This table covers 17 point defects in crystals that contain germanium. It shows change in volume per atom and distance to the site's neighbours. These were computed with PBE, using GPAW 26.7.0.

```
crystal   crystal structure                      defect  change in volume (%)  mean distance to neighbours (Å)
Ge3N4                 I-43d                     12.5% C                  2.10                           1.9217
Ge5C                  P-62m                    16.7% As                  4.48                           2.0154
Si2GeC                 P3m1                       25% B                  1.55                           2.0421
Ti2GeC             P6_3/mmc   V-doped, cell of 32 atoms                 -0.84                           2.0705
Ge                  diamond                     3.12% N                 -3.05                           2.1420
Si3Ge3N8                 Pm   S-doped, cell of 28 atoms                  4.87                           2.2440
SiGe4                   R3m  Ga-doped, cell of 30 atoms                  0.11                           2.4702
SiGe                   P3m1  As-doped, cell of 54 atoms                  0.53                           2.4944
GeSn            zinc blende  Ga-doped, cell of 32 atoms                 -1.40                           2.5267
SiGe2Sn                P3m1  Ga-doped, cell of 36 atoms                  0.17                           2.5343
Si3Ge5                P-43m  As-doped, cell of 32 atoms                  1.30                           2.5409
SiGe5                 I-4m2  As-doped, cell of 30 atoms                  1.94                           2.5530
Si3Ge4Pb               Amm2  In-doped, cell of 32 atoms                 -0.72                           2.5866
Ge5Sn3                 P3m1                    8.33% In                 -0.03                           2.6821
CoGe                  P2_13  Pt-doped, cell of 32 atoms                  2.04                           2.7328
WSiGe                  Cmcm  Sn-doped, cell of 36 atoms                  1.81                           2.7777
CaBe2Ge2             P4/nmm  Hf-doped, cell of 40 atoms                 -1.48                           3.0747
```

The distance to the site's neighbours ranges from 1.9217 Å for Ge3N4 with 12.5% C to 3.0747 Å for Hf-doped CaBe2Ge2. There is no clear link between distance to the site's neighbours and change in volume per atom in these data.